Calculations with BLYP in SIESTA provide the band gap, Debye temperature and Poisson's ratio of the 7 crystals of four elements gathered in the table below. The mean atomic mass in the table is not a result of the calculations but follows directly from the chemical formula.

| crystal | structure | band gap (eV) | elastic Debye temperature (K) | Poisson's ratio | mean atomic mass (u) |
|---|---|---|---|---|---|
| CsRbGeF6 | F-43m | 5.6 | 134 | 0.36 | 45.0 |
| AlB2PN2 | P3m1 | 0.6 | 902 | 0.26 | 17.9 |
| Na2Li4HgPb | P4/mmm | 0.0 | 176 | 0.31 | 60.2 |
| ScGa2BiO6 | R3 | 2.3 | 380 | 0.31 | 48.9 |
| Sr3CaHg2Sn2 | P-4m2 | 0.2 | 201 | 0.22 | 117.7 |
| LaGa2BiO6 | R3 | 2.4 | 380 | 0.28 | 58.3 |
| CsRbSiF6 | F-43m | 7.0 | 170 | 0.35 | 40.1 |

The Poisson's ratio broadly moves against the Debye temperature, so that crystals whose Debye temperature is higher tend to have a Poisson's ratio that is lower. Compare ScGa2BiO6 and Sr3CaHg2Sn2. Although the Debye temperature of ScGa2BiO6 is higher (380 K against 201 K), its Poisson's ratio (0.31) is higher than the 0.22 of Sr3CaHg2Sn2. The Poisson's ratios range from 0.22 for Sr3CaHg2Sn2 up to 0.36 for CsRbGeF6.